The following 16 crystals of space group P3m1 are listed with their elastic constant C13, Poisson's ratio, volume per atom and maximum zone-centre phonon frequency without LO shift, as calculated in UPET with PET-OMAD-S.

| crystal | C13 (GPa) | Poisson's ratio | volume per atom (Å³) | max. phonon at Γ, no LO shift (cm⁻¹) |
|---|---|---|---|---|
| HfTaV2N4 | 175 | 0.2750 | 9.64 | 692.71 |
| CdSnTeSe | 15 | 0.4046 | 32.92 | 147.62 |
| NbWC | 179 | 0.3281 | 13.00 | 643.06 |
| TiTaNb2C2 | 105 | 0.3262 | 13.51 | 646.64 |
| Ta2V2CN | 156 | 0.3262 | 11.94 | 670.75 |
| ZnBe2Cd3Se5S | 40 | 0.3316 | 22.67 | 531.64 |
| MgHgS2 | 41 | 0.3804 | 23.87 | 327.01 |
| Al2BP3 | 56 | 0.2740 | 17.38 | 698.65 |
| Cd3TeSeS | 35 | 0.3671 | 28.87 | 262.12 |
| Zn3HgTe4 | 27 | 0.3219 | 29.61 | 191.56 |
| ZnCd2TeSe2 | 34 | 0.3487 | 28.07 | 213.74 |
| Al2Ga4PN5 | 90 | 0.2809 | 12.23 | 762.58 |
| Al3PN2 | 73 | 0.2808 | 13.24 | 715.96 |
| Cd4Hg2Se5S | 38 | 0.3760 | 27.78 | 251.91 |
| Be3Cd3Se5S | 40 | 0.3275 | 21.69 | 586.28 |
| Al2Ga4Sb3P3 | 33 | 0.2875 | 24.29 | 411.94 |

The table shows a tendency toward a lower elastic constant C13 in crystals with a larger volume per atom. Compare NbWC and Ta2V2CN: volume per atom 13.00 Å³ against 11.94 Å³, elastic constant C13 179 GPa against 156 GPa. Here the larger volume per atom comes with an elastic constant C13 that is higher. The highest elastic constant C13 belongs to NbWC, at 179 GPa. The lowest belongs to CdSnTeSe, at 15 GPa. Of the crystals listed, 3 contain carbon. Their mean elastic constant C13 is 147 GPa, against 54 GPa for the others.